For 8 crystals that contain hafnium I calculated the density of states near the Fermi level, band gap and minimum optical phonon frequency with PBEsol, running the calculations in the unnamed code. The table lists the results.

| crystal | structure | DOS within 0.2 eV of the Fermi level (states/eV per atom) | band gap (eV) | min. optical phonon at Γ (cm⁻¹) |
|---|---|---|---|---|
| HfFe2 | cubic Laves | 0.8 | 0.0 | 149.0 |
| Sc2HfN3 | P-3m1 | 0.2 | 0.0 | 142.1 |
| HfMo2 | cubic Laves | 0.5 | 0.0 | 142.0 |
| HfW2 | cubic Laves | 0.4 | 0.0 | 132.2 |
| HfCu2P2 | P-3m1 | 0.1 | 0.0 | 114.3 |
| Hf2Ti2C3N | R-3m | 0.2 | 0.0 | 112.7 |
| Hf3CN2 | P-3m1 | 0.3 | 0.0 | 103.3 |
| Hf2Ta3 | C2/m | 1.3 | 0.0 | 50.6 |

I find the highest minimum optical phonon frequency for HfFe2 (149.0 cm⁻¹) and the lowest minimum optical phonon frequency for Hf2Ta3 (50.6 cm⁻¹). The minimum optical phonon frequency and the density of states near the Fermi level do not follow each other in any clear way here.

The band gaps here come from PBEsol, and they are usually smaller than what is measured.